**Summary of net spin moments per atom outside the frozen 4f shells for crystals that contain praseodymium**

The table lists the net spin moments per atom outside the frozen 4f shells of 9 crystals that contain praseodymium, calculated with r2SCAN in VASP. The structures had been relaxed beforehand with PBE+U. The mean atomic mass needed no calculation beyond the formula.

```
crystal      structure  mean atomic mass (u)  net moment per atom, without frozen 4f (μB)
SrPr2MnO5       I4/mcm                    56                                         0.00
Pr2NiO4       P4_2/ncm                    58                                         0.00
Pr2VFeO6        P2_1/c                    48                                         0.30
SrPr2CoO5       I4/mcm                    56                                         0.00
Sr3PrMn4O12       Amm2                    41                                         0.65
Pr2MnGe2O8        Imm2                    47                                         0.00
PrMn4Cu3O12       Im-3                    37                                         0.80
Pr2CrNiO6       P2_1/c                    49                                         0.40
CaPrMnO4          Aem2                    43                                         0.57
```

A higher mean atomic mass tended to go with a smaller net spin moment per atom outside the frozen 4f shells. Pr2CrNiO6 and Pr2MnGe2O8 went against this. Pr2CrNiO6 had the higher mean atomic mass, 49 u against 47 u, but its net spin moment per atom outside the frozen 4f shells, 0.40 μB, was larger than the 0.00 μB of Pr2MnGe2O8.